# Crystals of space group Cm: density of states near the Fermi level, volume per atom and formation energy

Values of density of states near the Fermi level, volume per atom and formation energy for 13 crystals of space group Cm are given below. They were computed with SIESTA 5.4.2 using LDA.

\begin{tabular}{lrrr}
\hline
crystal & DOS within 0.2 eV of the Fermi level (states/eV per atom) & volume per atom (Å³) & formation energy (eV/atom) \\
\hline
Zr2Hf2NbN5 & 0.3 & 11.186 & -2.29 \\
Al4AsN3 & 0.1 & 12.789 & -1.20 \\
TaNbPdS6 & 0.2 & 17.992 & -1.07 \\
HfSnSe2S2 & 0.2 & 23.059 & -0.97 \\
MoSnS4 & 0.3 & 19.056 & -0.59 \\
TaWMoSi6 & 0.2 & 13.448 & -0.51 \\
MoPbSe2S2 & 0.4 & 21.762 & -0.40 \\
PtIrTe2S2 & 0.3 & 19.782 & -0.34 \\
TiWTe4 & 0.7 & 24.750 & -0.26 \\
NbWTe4 & 0.5 & 24.834 & -0.21 \\
Ga3SbAs2P2 & 0.1 & 21.820 & -0.10 \\
InAuSn & 0.4 & 22.732 & -0.09 \\
In4SbPN2 & 0.2 & 21.636 & 0.04 \\
\hline
\end{tabular}

Volume per atom and formation energy tend to rise together across the table. The tendency does not hold for HfSnSe2S2 compared with PtIrTe2S2. Although HfSnSe2S2 has the larger volume per atom (23.059 Å³, against 19.782 Å³ for PtIrTe2S2), its formation energy of -0.97 eV/atom is lower than the -0.34 eV/atom of PtIrTe2S2. The tendency also fails for TiWTe4 relative to In4SbPN2. With volume per atom values of 24.750 Å³ and 21.636 Å³, TiWTe4 has the larger volume per atom, whereas its formation energy of -0.26 eV/atom is lower than the value of 0.04 eV/atom for In4SbPN2.